Crystals that contain nickel: volume per atom and density

This page collects calculated values of volume per atom and density for 8 crystals that contain nickel. All calculations were carried out in SIESTA with PBE. It is known that PBE usually overestimates volumes slightly. The calculated densities are therefore slightly too low.

| crystal | volume per atom (Å³) | density (g/cm³) |
|---|---|---|
| GaNi6Ge (P4/mmm) | 11.6 | 8.857 |
| Ni6BiSb5 (R32) | 18.2 | 8.893 |
| NiAuPdSn (P3m1) | 18.8 | 10.637 |
| NiCu2Ag (P4mm) | 13.1 | 9.272 |
| NiBi4 (P4/nbm) | 28.2 | 10.522 |
| Ni2Ge (Pnma) | 12.1 | 8.675 |
| NiSe (NiAs type) | 15.5 | 7.380 |
| In2NiCu (P4/mmm) | 16.3 | 8.943 |

The densities range from 7.380 g/cm³ for NiSe to 10.637 g/cm³ for NiAuPdSn. Taken as a whole, the entries with a larger volume per atom also show a higher density in most cases. A case that does not fit is the comparison of Ni6BiSb5 (volume per atom 18.2 Å³, density 8.893 g/cm³) with NiCu2Ag (volume per atom 13.1 Å³, density 9.272 g/cm³), where the larger volume per atom is accompanied by a lower density. To obtain the density in g/cm³, the mean atomic mass in u is divided by the volume per atom in Å³ and the result is multiplied by 1.6605.